## Table of density, elastic constant C12, elastic constant C11 and maximum zone-centre phonon frequency without LO shift for crystals that contain bismuth

For this table I ran UPET 0.3.1 with PET-OMat-S on 12 crystals that contain bismuth and took their density, elastic constant C12, elastic constant C11 and maximum zone-centre phonon frequency without LO shift from the output. These results don't show which of the crystals can be made. Some of them exist only on paper.

| crystal | structure | density (g/cm³) | C12 (GPa) | C11 (GPa) | max. phonon at Γ, no LO shift (cm⁻¹) |
|---|---|---|---|---|---|
| Ru4BiP | P4mm | 10.9 | 124.4 | 189.9 | 459.21 |
| Mg4PbBi2P2 | P4/mmm | 5.0 | 29.2 | 51.1 | 341.50 |
| Mg6BiAs3 | R-3m | 3.8 | 29.0 | 77.2 | 316.07 |
| LiCuBi | half-Heusler | 7.2 | 44.3 | 37.6 | 262.44 |
| K2Mg2BiSb | P4mm | 3.8 | 6.7 | 46.7 | 245.40 |
| MgCuBiBr | P4/mmm | 6.4 | 45.0 | 27.4 | 194.28 |
| Ga2InBi3 | I-4m2 | 6.8 | 16.2 | 57.4 | 169.99 |
| MgPbBi2 | P4/mmm | 9.1 | 46.7 | 39.5 | 135.25 |
| InPd2BiSb2 | R3m | 8.8 | 68.6 | 97.8 | 133.71 |
| Cd2Bi | P6/mmm | 8.9 | 71.3 | 79.3 | 120.76 |
| ThBi2 | P4/nmm | 11.1 | 66.8 | 96.6 | 108.03 |
| InSnBi | I4mm | 8.3 | 40.2 | 45.9 | 100.74 |

There is a loose tendency for crystals with a higher elastic constant C12 to have a higher density too. Compare Mg4PbBi2P2 with Ga2InBi3. The elastic constant C12 of Mg4PbBi2P2 is 29.2 GPa, that of Ga2InBi3 16.2 GPa, but the density of Mg4PbBi2P2, 5.0 g/cm³, is lower than that of Ga2InBi3, 6.8 g/cm³. For the 5 crystals that contain magnesium I get a mean density of 5.6 g/cm³, against 8.9 g/cm³ for all the others.